We calculated the Debye temperature, Young's modulus and Poisson's ratio of 6 crystals of space group R32 with PET-OMat-S. The runs were done in UPET. The table below collects the results.

| crystal | elastic Debye temperature (K) | Young's modulus (GPa) | Poisson's ratio |
|---|---|---|---|
| Cr3Mo3Pb2 | 251.8 | 107.1 | 0.35 |
| Ti3Ta3Al2 | 290.2 | 121.2 | 0.35 |
| Cr3Mo3Sn2 | 358.6 | 172.4 | 0.30 |
| Ti3Al2W3 | 345.4 | 175.2 | 0.32 |
| AlFeO3 | 760.9 | 275.1 | 0.28 |
| Cr3Mo3Ge2 | 477.7 | 275.3 | 0.31 |

At 275.3 GPa, Cr3Mo3Ge2 shows the highest Young's modulus of the set. Cr3Mo3Pb2 shows the lowest, with 107.1 GPa. Crystals with a higher Young's modulus tend to have a higher Debye temperature. The trend is not strict. Compare Ti3Al2W3 with Cr3Mo3Sn2. The Young's modulus is higher for Ti3Al2W3 (175.2 GPa against 172.4 GPa). The Debye temperature is lower for Ti3Al2W3 (345.4 K against 358.6 K). The Young's modulus barely separates AlFeO3 (275.1 GPa) from Cr3Mo3Ge2 (275.3 GPa). The Debye temperature does, with 760.9 K against 477.7 K.